# Arsenic-doped crystals: change in volume per atom and substitution energy

Listed here are 10 arsenic-doped crystals with their change in volume per atom and substitution energy. All values were calculated with MACE-MPA-0 in MACE.

```json
[
  {"crystal": "SrTiO3", "crystal structure": "I4/mcm", "defect": "As-doped, cell of 40 atoms", "change in volume (%)": 4.55, "substitution energy (eV)": 8.22},
  {"crystal": "NbP", "crystal structure": "I4_1md", "defect": "As-doped, cell of 36 atoms", "change in volume (%)": 0.66, "substitution energy (eV)": 0.71},
  {"crystal": "MgZnSe2", "crystal structure": "P3m1", "defect": "As-doped, −0.8% biaxial strain in the (0001) plane, cell of 36 atoms", "change in volume (%)": 0.41, "substitution energy (eV)": 1.76},
  {"crystal": "Si3Ge", "crystal structure": "Fmm2", "defect": "As-doped, cell of 32 atoms", "change in volume (%)": 0.06, "substitution energy (eV)": 0.09},
  {"crystal": "Hf4CN2", "crystal structure": "I-4m2", "defect": "As-doped, cell of 35 atoms", "change in volume (%)": 3.76, "substitution energy (eV)": 3.99},
  {"crystal": "Ba2CuHgS4", "crystal structure": "P4/mmm", "defect": "As-doped, cell of 32 atoms", "change in volume (%)": 0.97, "substitution energy (eV)": 1.74},
  {"crystal": "Si4GeSn", "crystal structure": "P3m1", "defect": "As-doped, cell of 36 atoms", "change in volume (%)": -1.45, "substitution energy (eV)": -0.47},
  {"crystal": "Si5Sn", "crystal structure": "P3m1", "defect": "As-doped, cell of 24 atoms", "change in volume (%)": 0.78, "substitution energy (eV)": 0.06},
  {"crystal": "TiSi2", "crystal structure": "Fddd", "defect": "As-doped, +1% biaxial strain in the (001) plane, cell of 36 atoms", "change in volume (%)": 0.22, "substitution energy (eV)": 0.19},
  {"crystal": "Zn6SeS5", "crystal structure": "P3m1", "defect": "As-doped, cell of 48 atoms", "change in volume (%)": 0.85, "substitution energy (eV)": 1.95}
]
```

In general, a larger change in volume per atom goes with a higher substitution energy in this table, though not in every case. One case against the tendency: As-doped Si5Sn, with a larger change in volume per atom than As-doped MgZnSe2 (0.78 % against 0.41 %), has a substitution energy of 0.06 eV, which is lower than the 1.76 eV of As-doped MgZnSe2. Taking only the 4 crystals that contain silicon, the mean substitution energy comes to −0.03 eV. The remaining crystals give 3.06 eV. For these neutral defects, the energies assume that atoms are exchanged with the pure elements.